**Exercise: effective hole mass and longitudinal speed of sound of crystals of space group Pm that contain phosphorus**

Each row of the table is one of 14 crystals of space group Pm that contain phosphorus. The columns give effective hole mass and longitudinal speed of sound, calculated with PBEsol and the unnamed program.

\begin{tabular}{lrr}
\hline
crystal & hole mass (mₑ) & longitudinal speed of sound (km/s) \\
\hline
Al4As3P & 0.3 & 6.2 \\
Al2AsP & 0.3 & 6.7 \\
AlGa5As3P3 & 0.2 & 5.6 \\
Al7GaP8 & 0.4 & 7.5 \\
AlGaSbP & 0.3 & 5.2 \\
Al2Ga3In2BP8 & 0.2 & 6.2 \\
Al2GaIn2B3P8 & 0.3 & 6.8 \\
Al2GaInP4 & 0.3 & 6.2 \\
Ga6SbAs2P3 & 0.1 & 5.2 \\
AlGaAsP & 0.2 & 5.9 \\
Al2Ga4As3P3 & 0.2 & 5.7 \\
Al4Ga2Sb3As2P & 0.2 & 5.0 \\
Ga7BP8 & 0.3 & 6.4 \\
Al4Ga2Sb3P3 & 0.2 & 5.3 \\
\hline
\end{tabular}

The effective hole mass and the longitudinal speed of sound go roughly hand in hand here. A larger effective hole mass generally comes with a higher longitudinal speed of sound. An exception to the trend: AlGaSbP has a larger effective hole mass than Al2Ga3In2BP8 (0.3 mₑ against 0.2 mₑ), but a lower longitudinal speed of sound (5.2 km/s against 6.2 km/s). Some crystals here contain antimony, namely 4 of them. Their longitudinal speed of sound averages 5.2 km/s. The rest average 6.3 km/s.

The calculations describe the crystals, but not whether they can be made. Some of these crystals have never existed outside of calculations.